## A comparison of density of states near the Fermi level, work function and mean nearest-neighbour distance among films that contain yttrium

This screening covered 12 films that contain yttrium. Their density of states near the Fermi level, work function and mean nearest-neighbour distance were computed with PBEsol in VASP 6.6.1 and are collected in the table.

| crystal | crystal structure | film | DOS within 0.2 eV of the Fermi level (states/eV per atom) | work function (eV) | mean nearest-neighbour distance (Å) |
|---|---|---|---|---|---|
| GdYN2(110) | P4/mmm | 7.3 Å | 0.0 | 2.9 | 2.363 |
| Lu2YB6(11-20) | – | 10 Å, Y at the surface | 0.4 | 3.0 | 2.025 |
| Y3Mg3AlTl2(10-10) | – | 13 Å, Al at the surface | 0.8 | 3.3 | 2.940 |
| YNbPd(110) | – | 9 Å, Pd at the surface | 1.1 | 3.4 | 2.653 |
| YAg(110) | CsCl type | 15.2 Å | 0.8 | 3.4 | 3.008 |
| Y3Mg3InTl2(10-10) | – | 13 Å, In at the surface | 0.7 | 3.4 | 2.980 |
| YHg(110) | CsCl type | 13.0 Å | 1.0 | 3.7 | 3.130 |
| YSb(110) | rock salt | 13.0 Å | 0.3 | 4.0 | 3.017 |
| YBi(001) | rock salt | 15.6 Å | 0.1 | 4.1 | 3.077 |
| YScAs2(110) | P4/mmm | 11.2 Å | 0.1 | 4.2 | 2.746 |
| LaYNi4Si4(100) | – | 8 Å, Y at the surface | 0.7 | 4.3 | 2.375 |
| YNi2Si2(100) | I4/mmm | 3.9 Å | 0.7 | 4.3 | 2.337 |

Knowing the mean nearest-neighbour distance of a crystal in this set tells us little about its work function. Compare GdYN2(110) (mean nearest-neighbour distance 2.363 Å, work function 2.9 eV) with LaYNi4Si4(100) (mean nearest-neighbour distance 2.375 Å, work function 4.3 eV). The mean nearest-neighbour distance nearly agrees, while the work function does not.